We ran r2SCAN calculations in the unnamed plane-wave code for 13 crystals of two elements and report their basal-plane Drude plasma energy and basal-plane product of resistivity and mean free path in the following table.

```
crystal,structure,basal-plane Drude plasma energy (eV),basal-plane product of resistivity and mean free path (×10⁻¹⁶ Ω m²)
PtGe,wurtzite,4.3,17.95
LaPd2,P6/mmm,4.3,13.55
Ru2W,I4/mmm,7.9,4.54
ZrTi,P-3m1,3.7,13.78
Pt3Si2,P-3m1,7.8,8.05
MgPd3,I4/mmm,3.8,16.18
RuMo,P-3m1,7.3,5.36
Sc2C,R-3m,2.1,20.76
TiAg3,P4/mmm,5.6,8.24
RhO2,rutile,3.9,10.74
Pd2Mo,I4/mmm,2.7,19.54
NbRu2,I4/mmm,6.8,6.97
ZrS,P4/nmm,6.8,7.23
```

In most cases, the crystal with the larger basal-plane product of resistivity and mean free path has the lower basal-plane Drude plasma energy. Against the tendency, the basal-plane Drude plasma energy of PtGe is higher than that of ZrTi (4.3 eV against 3.7 eV), even though PtGe has the larger basal-plane product of resistivity and mean free path (17.95 ×10⁻¹⁶ Ω m² against 13.78 ×10⁻¹⁶ Ω m²). The tendency also fails for Pt3Si2 and NbRu2. Although the basal-plane product of resistivity and mean free path of Pt3Si2 (8.05 ×10⁻¹⁶ Ω m²) is larger than that of NbRu2 (6.97 ×10⁻¹⁶ Ω m²), the basal-plane Drude plasma energy of Pt3Si2 (7.8 eV) is higher than that of NbRu2 (6.8 eV).